**Computed effective hole mass, lattice parameter a and effective electron mass of crystals of space group R-3m that contain nitrogen**

We calculated the effective hole mass, lattice parameter a and effective electron mass of 6 crystals of space group R-3m that contain nitrogen with optB88-vdW. The runs were done in SIESTA 5.4.2. The table below collects the results.

```
crystal  hole mass (mₑ)  a (Å)  electron mass (mₑ)
HfNCl              0.99   3.59               0.953
ZnSiN2             0.68   2.86               0.422
YGaN2              0.67   3.33               0.177
ZnGeN2             0.64   3.01               0.506
ScGaN2             0.62   3.15               0.530
HfIN               0.57   3.72               1.036
```

The lattice parameter a spans from 2.86 Å for ZnSiN2 to 3.72 Å for HfIN. A larger effective electron mass usually goes with a larger lattice parameter a in this set. ZnGeN2 and YGaN2 run against this trend. ZnGeN2 has the larger effective electron mass (0.506 mₑ against 0.177 mₑ). Yet its lattice parameter a is smaller (3.01 Å against 3.33 Å).